### Calculated maximum atomic spin moment and maximum gap near the Fermi level: point defects in crystals that contain oxygen

The following 8 point defects in crystals that contain oxygen are listed with their maximum atomic spin moment and maximum gap near the Fermi level, as calculated in GPAW 26.7.0 with PBE+D3. The crystal structures were relaxed beforehand with PBE.

| crystal | crystal structure | defect | max. spin moment of an atom (μB) | max. gap near the Fermi level (eV) |
|---|---|---|---|---|
| AlInCdO4 | Imma | Cd-on-In antisite, cell of 28 atoms | 0.102 | 1.0 |
| LiAsO3 | R-3 | 25% Sn | 0.111 | 2.5 |
| AlGaO3 | C2/m | 25% Mg | 0.114 | 3.0 |
| KBe2BO3F2 | R32 | Ge-doped, cell of 36 atoms | 0.200 | 3.6 |
| Al3InO6 | R3 | 4.17% N | 0.268 | 2.0 |
| Ba2I2O | Ibam | 25% Te | 0.296 | 2.2 |
| Al3GaO6 | R3 | Ga vacancy, cell of 39 atoms | 0.297 | 4.3 |
| CdSnO3 | R-3 | Sn vacancy, cell of 29 atoms | 0.476 | 0.3 |

The data show no clear dependence of maximum atomic spin moment on maximum gap near the Fermi level.